We ran PBE calculations in VASP for 9 boron interstitials. The table shows the resulting maximum atomic spin moment, density of states near the Fermi level and defect formation energy.

| crystal | crystal structure | defect | max. spin moment of an atom (μB) | DOS within 0.4 eV of the Fermi level (states/eV per atom) | defect formation energy (eV) |
|---|---|---|---|---|---|
| MnB2 | P6/mmm | B interstitial, cell of 25 atoms | 2.3 | 0.358 | 4.08 |
| Fe | I4/mmm | B interstitial, cell of 33 atoms | 1.8 | 1.232 | 0.52 |
| Zr2Co21B6 | Fm-3m | B interstitial, cell of 30 atoms | 1.7 | 0.971 | 0.03 |
| VPt3 | Cu3Au type | B interstitial, cell of 33 atoms | 1.6 | 0.982 | 0.91 |
| Ta4Co2N | Fd-3m | B interstitial, cell of 29 atoms | 0.7 | 0.901 | 0.65 |
| Ni3Pt | Cu3Au type | B interstitial, cell of 33 atoms | 0.7 | 1.469 | -0.14 |
| TiCoGe | P-62m | B interstitial, cell of 28 atoms | 0.5 | 0.809 | 1.55 |
| Co2Si | Pnma | B interstitial, cell of 25 atoms | 0.5 | 0.841 | 1.39 |
| Co3W | Cu3Au type | B interstitial, cell of 33 atoms | 0.2 | 0.784 | 0.03 |

Of all crystals here, the B interstitial in MnB2 has the largest maximum atomic spin moment (2.3 μB) and the B interstitial in Co3W the smallest maximum atomic spin moment (0.2 μB). Sorted by maximum atomic spin moment, the crystals show no clear pattern in density of states near the Fermi level.

We treat the defects as neutral. Atoms are exchanged with the pure elements.